Density, effective hole mass and minimum optical phonon frequency for crystals that contain magnesium

The table lists the density, effective hole mass and minimum optical phonon frequency of 17 crystals that contain magnesium, calculated with r2SCAN in the unnamed code.

```
crystal,structure,density (g/cm³),hole mass (mₑ),min. optical phonon at Γ (cm⁻¹)
Mg2GeO4,P-3m1,4.001,8.619,128
MgAlInO4,R3m,4.902,2.549,124
Mg2GaIn3O8,R-3m,5.753,1.366,89
MgBeGe2As4,I-4,4.475,0.212,87
MgSnAsP,I2_12_12_1,3.932,0.269,79
MgTiSe3,R-3,4.615,0.359,66
Mg2GaAgS4,I-42m,3.328,1.989,61
MgCdPb2P4,I-4,5.235,0.097,56
MgCd3Se2S2,Cmm2,4.593,0.398,47
MgCd2HgS4,I-42m,4.837,0.512,42
Mg2ZnCdO4,Amm2,4.487,2.345,41
Mg2Zn2CdSe5,Imm2,4.509,0.477,40
Mg3Zn3Se2S4,P3m1,3.459,0.467,35
CsMgBr3,P6_3/mmc,3.961,1.442,32
La2MgHfO6,R-3,7.326,1.101,-43
MgPb2TeO6,Fm-3m,8.640,0.966,-104
CaMgC4,Cmmm,2.057,1.392,-139
```

Range of the minimum optical phonon frequency: from -139 cm⁻¹ for CaMgC4 to 128 cm⁻¹ for Mg2GeO4. Across these crystals, the density does not follow the minimum optical phonon frequency in any clear way. Phonon table: negative values mark imaginary frequencies. Any imaginary frequency indicates that the structure is not stable in this arrangement.